Density and volume per atom for a set of crystals of space group P3m1

For this part of the work we calculated the density and volume per atom of 11 crystals of space group P3m1, using MACE-MPA-0 as implemented in MACE, and the results are collected in the table below. The mean atomic mass depends only on the formula, so it is not an outcome of the calculations.

| crystal | mean atomic mass (u) | density (g/cm³) | volume per atom (Å³) |
|---|---|---|---|
| AlGa5P6 | 46.8 | 3.70 | 21.0 |
| Nb3VSiC3 | 49.2 | 6.79 | 12.0 |
| YInO3 | 50.3 | 6.22 | 13.4 |
| Co5Ni2Si2Ge2 | 55.8 | 7.82 | 11.8 |
| SrGaGeH | 57.7 | 5.00 | 19.2 |
| Co8RhIr | 76.7 | 10.70 | 11.9 |
| TaW2Mo2C5 | 80.1 | 12.63 | 10.5 |
| ZnHgSeO | 90.2 | 7.79 | 19.2 |
| Cd2TeSe | 107.8 | 5.35 | 33.5 |
| AgAuPd2Ge2 | 110.5 | 10.79 | 17.0 |
| Ge7Sn2Pb3 | 114.0 | 6.39 | 29.6 |

- Looking across the table, the density and the volume per atom mostly move in opposite directions, so that a higher density usually comes with a smaller volume per atom.
- Against this trend, ZnHgSeO combines a higher density than YInO3 (7.79 g/cm³ versus 6.22 g/cm³) with a volume per atom that is larger (19.2 Å³ versus 13.4 Å³).
- In spite of its larger volume per atom, ZnHgSeO is denser than YInO3, and this is explained by the heavier atoms of ZnHgSeO: their mean mass is 90.2 u, while that of YInO3 is 50.3 u. Because density equals mean atomic mass over volume per atom, this is sufficient to reverse the order set by the volumes.
- Another pair that departs from the tendency is Ge7Sn2Pb3 and SrGaGeH. Although the density of Ge7Sn2Pb3 is higher, at 6.39 g/cm³ compared with 5.00 g/cm³, its volume per atom is larger, with 29.6 Å³ against 19.2 Å³ for SrGaGeH.
- The higher density of Ge7Sn2Pb3 compared with SrGaGeH comes despite its larger volume per atom. The explanation lies in the mean atomic mass, which is 114.0 u for Ge7Sn2Pb3 and 57.7 u for SrGaGeH, and because density is mass over volume per atom, the heavier atoms outweigh the extra room they occupy.
- Among these crystals, Cd2TeSe has the largest volume per atom, at 33.5 Å³, while TaW2Mo2C5 has the smallest, at 10.5 Å³.